This table covers 12 point defects in crystals that contain vanadium. The columns give density of states near the Fermi level and maximum atomic spin moment, calculated with LDA in SIESTA 5.4.2. The structures used here come from a relaxation with PBEsol. That step came first.

<table>
<tr><th>crystal</th><th>crystal structure</th><th>defect</th><th>DOS within 0.4 eV of the Fermi level (states/eV per atom)</th><th>max. spin moment of an atom (μB)</th></tr>
<tr><td>HfTiVN3</td><td>P3m1</td><td>Hf vacancy, cell of 23 atoms</td><td>0.389</td><td>0.001</td></tr>
<tr><td>VSe2</td><td>–</td><td>Sb-doped, sheet, cell of 36 atoms</td><td>0.636</td><td>0.569</td></tr>
<tr><td>NbVIr2O8</td><td>Pmmm</td><td>N-doped, cell of 24 atoms</td><td>0.457</td><td>0.758</td></tr>
<tr><td>ZrVCoSi2</td><td>I-4m2</td><td>25% Ge</td><td>0.976</td><td>0.808</td></tr>
<tr><td>VWN2</td><td>P-6m2</td><td>16.7% Co</td><td>0.440</td><td>0.848</td></tr>
<tr><td>TiVSi4</td><td>Amm2</td><td>Mn-doped, cell of 36 atoms</td><td>0.500</td><td>1.025</td></tr>
<tr><td>Hf2TiVO8</td><td>P2/m</td><td>V-on-Hf antisite, cell of 24 atoms</td><td>0.303</td><td>1.025</td></tr>
<tr><td>VFe2N3</td><td>P3m1</td><td>Mn-doped, cell of 24 atoms</td><td>0.740</td><td>1.048</td></tr>
<tr><td>NbVO4</td><td>Imm2</td><td>O interstitial, cell of 25 atoms</td><td>0.381</td><td>1.276</td></tr>
<tr><td>VClO</td><td>–</td><td>O vacancy, sheet, cell of 23 atoms</td><td>0.847</td><td>1.896</td></tr>
<tr><td>Mg2VO4</td><td>spinel</td><td>Cr-doped, cell of 28 atoms</td><td>0.357</td><td>1.992</td></tr>
<tr><td>VMnO4</td><td>Cmmm</td><td>Mn-on-V antisite, cell of 24 atoms</td><td>0.481</td><td>2.466</td></tr>
</table>

ZrVCoSi2 with 25% Ge has the highest density of states near the Fermi level in the table, 0.976 states/eV per atom. The lowest density of states near the Fermi level belongs to the V-on-Hf antisite in Hf2TiVO8, with 0.303 states/eV per atom. No clear link between the maximum atomic spin moment and the density of states near the Fermi level appears here. 3 crystals contain titanium. Their mean density of states near the Fermi level is 0.397 states/eV per atom. For the others it is 0.591 states/eV per atom.